### Table of density of states near the Fermi level, net spin moment per atom and work function: films that contain cobalt

Each row gives the calculated density of states near the Fermi level, net spin moment per atom and work function of one of 8 films that contain cobalt (r2SCAN+rVV10, the unnamed code). Each structure was first relaxed with PBEsol.

```
crystal          crystal structure                     film  DOS within 0.2 eV of the Fermi level (states/eV per atom)  net moment per atom (μB)  work function (eV)
CaCo2P2(100)                I4/mmm                    7.6 Å                                                      0.480                      0.00                4.19
CoCu5Pt(010)                    Cm                    5.2 Å                                                      0.399                      0.29                4.62
Co2Ni2Cu(10-11)               R-3m                    8.5 Å                                                      0.837                      1.04                4.58
Co3B(001)                     Pnma                    4.3 Å                                                      0.704                      1.12                5.02
Co2Cu(001)                    P2/m                    6.1 Å                                                      0.696                      1.21                4.98
Co4Pd3(100)                      –  10 Å, Pd at the surface                                                      0.819                      1.25                4.61
Co4Pd2Pt(100)                    –  10 Å, Pt at the surface                                                      0.831                      1.27                5.21
MnCo2Si(110)               Heusler                    7.9 Å                                                      0.468                      1.30                4.70
```

In this table, density of states near the Fermi level and net spin moment per atom show no clear relation. The density of states near the Fermi level ranges from 0.399 states/eV per atom for CoCu5Pt(010) to 0.837 states/eV per atom for Co2Ni2Cu(10-11).